Below are mean nearest-neighbour distance and density of 9 crystals that contain ruthenium. The values come from r2SCAN+rVV10 calculations run in the unnamed code. Not all of these crystals are known to be makeable. Some are purely hypothetical, and these calculations cannot tell which can be made.

```
crystal              mean nearest-neighbour distance (Å)  density (g/cm³)
TiV4RuW2O20 (Pm)                                    1.74            4.116
RuP2 (Pnnm)                                         2.27            6.228
Ni3RuSi4 (Pm)                                       2.30            6.608
Co2PdRuSi8 (Pmmm)                                   2.32            5.546
Ni3RuSi8 (C2/m)                                     2.33            5.215
Co2Ru3Si10 (I4/mmm)                                 2.35            5.632
PtRu3Si3Ge (Pm)                                     2.43            9.739
Ir3RuSi8 (C2/m)                                     2.44            8.283
NiRu5 (P-6m2)                                       2.58           12.019
```

As a rule, the mean nearest-neighbour distance is larger in crystals whose density is higher. RuP2 and Ni3RuSi8 go against this tendency. RuP2 has the higher density (6.228 g/cm³ against 5.215 g/cm³), yet its mean nearest-neighbour distance is smaller: 2.27 Å against 2.33 Å. NiRu5 has the highest density, 12.019 g/cm³. TiV4RuW2O20 has the lowest, 4.116 g/cm³.